**Crystals of space group P-3m1: calculated density of states near the Fermi level and volume per atom**

Calculations with PBE in GPAW supply the density of states near the Fermi level and volume per atom of 12 crystals of space group P-3m1, and the table collects the results.

```json
[
  {"crystal": "Hf2Ta", "DOS within 0.2 eV of the Fermi level (states/eV per atom)": 1.346, "volume per atom (Å³)": 21.14},
  {"crystal": "FeNi2Ir", "DOS within 0.2 eV of the Fermi level (states/eV per atom)": 1.294, "volume per atom (Å³)": 12.37},
  {"crystal": "Cs2BaHfS4", "DOS within 0.2 eV of the Fermi level (states/eV per atom)": 0.831, "volume per atom (Å³)": 31.14},
  {"crystal": "TiWSe2", "DOS within 0.2 eV of the Fermi level (states/eV per atom)": 0.741, "volume per atom (Å³)": 16.88},
  {"crystal": "CoCu", "DOS within 0.2 eV of the Fermi level (states/eV per atom)": 0.539, "volume per atom (Å³)": 11.50},
  {"crystal": "Ti2MoN3", "DOS within 0.2 eV of the Fermi level (states/eV per atom)": 0.526, "volume per atom (Å³)": 9.75},
  {"crystal": "Pt2Ge3", "DOS within 0.2 eV of the Fermi level (states/eV per atom)": 0.484, "volume per atom (Å³)": 18.35},
  {"crystal": "LuNbTe2", "DOS within 0.2 eV of the Fermi level (states/eV per atom)": 0.452, "volume per atom (Å³)": 24.04},
  {"crystal": "Cd3Te2Se", "DOS within 0.2 eV of the Fermi level (states/eV per atom)": 0.351, "volume per atom (Å³)": 26.79},
  {"crystal": "GePb2", "DOS within 0.2 eV of the Fermi level (states/eV per atom)": 0.225, "volume per atom (Å³)": 36.49},
  {"crystal": "YNbBe2Si2", "DOS within 0.2 eV of the Fermi level (states/eV per atom)": 0.212, "volume per atom (Å³)": 14.99},
  {"crystal": "Lu2MgC2", "DOS within 0.2 eV of the Fermi level (states/eV per atom)": 0.048, "volume per atom (Å³)": 15.27}
]
```

The volume per atom ranges from 9.75 Å³ for Ti2MoN3 up to 36.49 Å³ for GePb2, so these two crystals mark the smallest and the largest volume per atom in the table. For this set of crystals, the density of states near the Fermi level and the volume per atom vary largely independently of one another.